13 crystals that contain palladium with their mean nearest-neighbour distance and density, calculated with r2SCAN in the unnamed plane-wave code.

```
crystal            mean nearest-neighbour distance (Å)  density (g/cm³)
LaPd2Sb2 (P4/nmm)                                2.805              8.6
In4Ni6AuPd (Pmm2)                                2.539              9.4
AlCuPd2 (Pmma)                                   2.572              9.2
CaPdBN (P4/nmm)                                  1.842              5.3
LaPd2Ge2 (I4/mmm)                                2.689              8.5
CrPdPt3 (Cm)                                     2.749             16.5
VPdPt (Pmmn)                                     2.663             13.7
Ga3Pd7 (C2/m)                                    2.538             10.8
PdS2 (Pa-3)                                      2.194              5.4
PdPt3Si3Ge (Pm)                                  2.434             11.5
NbPdSi (P-62m)                                   2.511              8.3
PdPtSi4 (Fdd2)                                   2.394              7.2
NiPdSi2 (P2_1/m)                                 2.330              6.9
```

Density ranges from 5.3 g/cm³ for CaPdBN to 16.5 g/cm³ for CrPdPt3. Mostly, a crystal with a higher density also has a larger mean nearest-neighbour distance. For PdPt3Si3Ge the density is higher than for LaPd2Ge2 (11.5 g/cm³, 8.5 g/cm³), but the mean nearest-neighbour distance is smaller (2.434 Å, 2.689 Å). 4 crystals contain platinum. Their mean density is 12.2 g/cm³, that of the others 8.0 g/cm³.